The table lists the densities of states near the Fermi level of 14 crystals that contain silicon, calculated with LDA in CP2K. Before the calculations, each structure was relaxed using PBEsol. Mean atomic masses need no calculation of the kind above. They are read off the chemical formula.

| crystal | structure | DOS within 0.2 eV of the Fermi level (states/eV per atom) | mean atomic mass (u) |
|---|---|---|---|
| LaFeSi | P4/nmm | 0.91 | 74.28 |
| LaNi2SiGe | I4mm | 0.76 | 71.40 |
| La2NiSiS6 | P4/mmm | 0.36 | 55.70 |
| Ni2SiGe | P2_1 | 0.36 | 54.53 |
| V3CoNi3Si | Pm | 1.15 | 51.99 |
| TiSiGe | Fdd2 | 0.36 | 49.53 |
| ZrTiSi2 | Pmc2_1 | 0.29 | 48.82 |
| Si3Ge4C | Cm | 0.12 | 48.35 |
| Si5Ge4C | R3m | 0.08 | 44.30 |
| Co2NiSi6 | I4/mmm | 0.24 | 38.34 |
| Si5Ge3C2 | Imm2 | 0.10 | 38.23 |
| Si2GeC | Pmn2_1 | 0.13 | 35.20 |
| Si4GeC | Cm | 0.07 | 32.83 |
| Si4GeC3 | Pm | 0.12 | 27.63 |

Of all entries, V3CoNi3Si has the highest density of states near the Fermi level (1.15 states/eV per atom) and Si4GeC the lowest density of states near the Fermi level (0.07 states/eV per atom). Compared pair by pair, the crystal whose density of states near the Fermi level is higher usually has the higher mean atomic mass too.

The tendency does not hold for Si2GeC and Si5Ge4C. Although Si2GeC has a higher density of states near the Fermi level (0.13 states/eV per atom against 0.08 states/eV per atom), its mean atomic mass of 35.20 u is lower than the 44.30 u of Si5Ge4C. Averaged over the 6 crystals that contain carbon, the density of states near the Fermi level is 0.10 states/eV per atom. For the rest it is 0.55 states/eV per atom.